## Maximum shift of a host atom, maximum gap near the Fermi level and outward shift of the neighbours for a set of point defects in crystals that contain tin

I calculated the maximum shift of a host atom, maximum gap near the Fermi level and outward shift of the neighbours of 8 point defects in crystals that contain tin with PBE+D3, using CP2K, and collected the results in the table below.

\begin{tabular}{lrrrrr}
\hline
crystal & crystal structure & defect & max. shift of a host atom (Å) & max. gap near the Fermi level (eV) & mean outward shift of neighbours (Å) \\
\hline
Si2SnO6 & C2 & O vacancy (site 2 of 3), cell of 35 atoms & 0.4 & 2.96 & -0.24 \\
SiGeSn2O8 & C2/m & O vacancy (next to 1 Ge, 1 Si and 1 Sn), cell of 35 atoms & 0.8 & 1.50 & -0.11 \\
SnO & – & O vacancy, sheet, cell of 35 atoms & 0.3 & 1.36 & -0.10 \\
SnO2 & P4\_2/mnm & O vacancy, cell of 23 atoms & 0.1 & 0.84 & -0.05 \\
Sn4Se3S5 & Pm & Se-on-Sn antisite (site 3 of 4), cell of 24 atoms & 0.1 & 0.68 & -0.03 \\
SnSeS & P2\_1/m & Se vacancy, cell of 23 atoms & 0.5 & 0.40 & 0.11 \\
Sn4SeS7 & Pm & S vacancy (site 6 of 7), cell of 23 atoms & 0.7 & 0.40 & 0.02 \\
SiSnSe2S2 & Pm & S vacancy (next to 2 Si and 1 Sn), cell of 23 atoms & 1.4 & 0.33 & -0.09 \\
\hline
\end{tabular}

The outward shift of the neighbours is largest for the Se vacancy in SnSeS, at 0.11 Å, and smallest for the O vacancy in Si2SnO6, at -0.24 Å. Most crystals with a larger maximum gap near the Fermi level come out with a smaller outward shift of the neighbours.

Against this tendency, the outward shift of the neighbours of the Se-on-Sn antisite in Sn4Se3S5 (-0.03 Å) is larger than that of the S vacancy in SiSnSe2S2 (-0.09 Å), although the Se-on-Sn antisite in Sn4Se3S5 has a larger maximum gap near the Fermi level (0.68 eV against 0.33 eV). Of the crystals in the table, 3 contain silicon. Their mean outward shift of the neighbours is -0.15 Å, while the others average -0.01 Å.